Calculated longitudinal speed of sound and elastic constant C12 of 10 crystals of space group P-43m (LDA, SIESTA).

```
crystal	longitudinal speed of sound (km/s)	C12 (GPa)
Li3TaS4	2.714	0.4
Tl4SnS4	2.610	32.6
Mg3CdTe4	3.656	35.9
In4Sb3P	3.809	40.7
ZnCd3Te4	3.433	43.0
CdHg3Te4	3.027	45.5
ZnCd3Se4	3.898	56.6
ZnCd3S4	4.561	64.6
Zr4CoIr3Sb4	5.214	122.1
Hf4CoIr3Sb4	4.748	132.0
```

The highest elastic constant C12 belongs to Hf4CoIr3Sb4, at 132.0 GPa. The lowest elastic constant C12 belongs to Li3TaS4, at 0.4 GPa. Elastic constant C12 and longitudinal speed of sound tend to rise together. The trend does not hold for CdHg3Te4 and Mg3CdTe4. CdHg3Te4 has the higher elastic constant C12, 45.5 GPa against 35.9 GPa, but its longitudinal speed of sound is lower, 3.027 km/s against 3.656 km/s. The mean elastic constant C12 is 98.3 GPa among the 3 crystals that contain antimony and 39.8 GPa among the others. With only one element changing down its group, the elastic constant C12 decreases throughout: ZnCd3S4 64.6 GPa, ZnCd3Se4 56.6 GPa, ZnCd3Te4 43.0 GPa.